### Quasiparticle mass enhancement and maximum lasting d-shell moment of crystals that contain copper

This entry covers 14 crystals that contain copper. Their quasiparticle mass enhancement and maximum lasting d-shell moment were calculated with PBEsol+DMFT, using w2dynamics 1.1.5 on the bands of Quantum ESPRESSO 7.5. Structures were relaxed beforehand with PBEsol. The DMFT results are for the paramagnetic state at 600 K. The mean atomic mass needs no calculation. The formula fixes it.

| crystal | structure | mass enhancement | mean atomic mass (u) | max. lasting moment of a d shell (μB) |
|---|---|---|---|---|
| Co3Cu5 | P2/m | 2.909 | 61.82 | 1.1 |
| YCuO3 | cubic perovskite | 1.292 | 40.09 | 0.1 |
| SmCuO3 | cubic perovskite | 1.295 | 52.38 | 0.1 |
| LaCuO3 | cubic perovskite | 1.288 | 50.09 | 0.1 |
| Co3NiCu4 | Pm | 3.013 | 61.21 | 1.2 |
| Co3Ni2Cu3 | P2/m | 3.069 | 60.60 | 1.2 |
| Y2CuO4 | I4/mmm | 2.034 | 43.62 | 0.2 |
| ZnCu3S4 | P-43m | 1.036 | 48.03 | 0.0 |
| BaCu3O4 | Cmmm | 3.014 | 49.00 | 0.4 |
| Lu2CuO4 | I4/mmm | 2.059 | 68.21 | 0.2 |
| Nd2CuO4 | I4/mmm | 1.688 | 59.43 | 0.2 |
| CoCu | Amm2 | 2.831 | 61.24 | 1.1 |
| La2CuO4 | I4/mmm | 1.532 | 57.91 | 0.2 |
| AlGaCo2Cu2Ru2 | P4mm | 1.649 | 67.98 | 0.6 |

The quasiparticle mass enhancement is largest for Co3Ni2Cu3, with 3.069. It is smallest for ZnCu3S4, with 1.036. In this table, the quasiparticle mass enhancement tends to be larger where the maximum lasting d-shell moment is larger. Compare AlGaCo2Cu2Ru2 with Lu2CuO4. The maximum lasting d-shell moment of AlGaCo2Cu2Ru2 is larger, at 0.6 μB versus 0.2 μB. Its quasiparticle mass enhancement, at 1.649 versus 2.059, is smaller all the same. CoCu too goes against the tendency when set beside BaCu3O4. It has the larger maximum lasting d-shell moment of the two, 1.1 μB compared with 0.4 μB for BaCu3O4. Its quasiparticle mass enhancement, 2.831, is smaller than the 3.014 found for BaCu3O4. Averaged over the 5 crystals that contain cobalt, the quasiparticle mass enhancement is 2.694. Averaged over all others, it is 1.693.